This table collects PBE0@PBE results for the band gaps of 19 crystals that contain gallium. I performed the calculations with GPAW. For the crystal structures, I relied on a prior relaxation performed with PBEsol. The mean atomic mass in the table is not a result of the calculations but follows directly from each formula.

\begin{tabular}{lrrr}
\hline
crystal & structure & band gap (eV) & mean atomic mass (u) \\
\hline
GaTlBi2O6 & P-6m2 & 2.76 & 78.81 \\
Al5GaSb6 & Pm & 2.09 & 77.93 \\
AlGa2As3 & Cm & 1.98 & 65.20 \\
Ga5InAs3P3 & Pm & 2.16 & 65.09 \\
Al3GaSe6 & R3 & 2.13 & 62.45 \\
AlGaBi2O6 & P-6m2 & 3.17 & 61.07 \\
YGaP2 & P3m1 & 2.12 & 55.14 \\
YGaN2 & P-4m2 & 2.24 & 46.66 \\
Y4AlGaN6 & R3 & 3.79 & 44.70 \\
YAl2Ga4InN8 & Pm & 3.29 & 40.54 \\
GaAlP2 & R3m & 2.93 & 39.66 \\
Al2Ga5InN8 & I-4m2 & 3.62 & 39.34 \\
GaBP2 & P-4m2 & 1.68 & 35.62 \\
Ga4SiO8 & C2/m & 5.22 & 33.46 \\
Al2GaInO6 & R3 & 5.51 & 33.45 \\
GaPN2O & Cm & 6.37 & 28.94 \\
GaPO4 & P3\_121 & 7.36 & 27.45 \\
GaAl3N4 & P-4m2 & 5.18 & 25.84 \\
Al3GaO6 & R32 & 7.39 & 24.67 \\
\hline
\end{tabular}

As a rule, though not without exceptions, the crystals with a larger band gap are those whose mean atomic mass is lower. An exception: GaTlBi2O6 has a larger band gap than GaBP2 (2.76 eV against 1.68 eV), yet its mean atomic mass of 78.81 u is higher than the 35.62 u of GaBP2. I find the largest band gap for Al3GaO6 and the smallest for GaBP2, at 7.39 eV and 1.68 eV respectively.